This section reports calculated substitution energy and distance to the site's neighbours for 8 oxygen-doped crystals. All values were obtained with SevenNet-0 as implemented in SevenNet.

```
crystal	crystal structure	defect	substitution energy (eV)	mean distance to neighbours (Å)
Sr2NCl	R-3m	O-doped, +1% biaxial strain in the (0001) plane, cell of 28 atoms	-3.767	2.6617
HfC	I4/mmm	O-doped, +1% biaxial strain in the (001) plane, cell of 32 atoms	-3.889	2.3891
TaNbC2	Pmm2	O-doped, cell of 32 atoms	-2.783	2.3545
CaF2	fluorite	O-doped, cell of 48 atoms	3.562	2.3519
GaIn5N6	Pmm2	O-doped, cell of 24 atoms	-2.678	2.2344
HfTi3N4	R-3m	O-doped, cell of 32 atoms	-1.291	2.2290
Ti3CN2	P-3m1	O-doped, cell of 24 atoms	-1.697	2.1449
Si2GeN4	Pm	O-doped, cell of 28 atoms	-1.611	1.8484
```

A larger distance to the site's neighbours mostly goes together with a lower substitution energy in this table. The tendency does not hold for O-doped CaF2 and O-doped Ti3CN2: with 2.3519 Å the distance to the site's neighbours of O-doped CaF2 is larger than the 2.1449 Å of O-doped Ti3CN2, while the substitution energy of O-doped CaF2, 3.562 eV, is higher than that of O-doped Ti3CN2, -1.697 eV. Of the crystals in the table, O-doped CaF2 has the highest substitution energy at 3.562 eV, and O-doped HfC the lowest at -3.889 eV. O-doped TaNbC2 and O-doped CaF2 differ little in distance to the site's neighbours, with 2.3545 Å and 2.3519 Å respectively, but considerably in substitution energy, with -2.783 eV and 3.562 eV.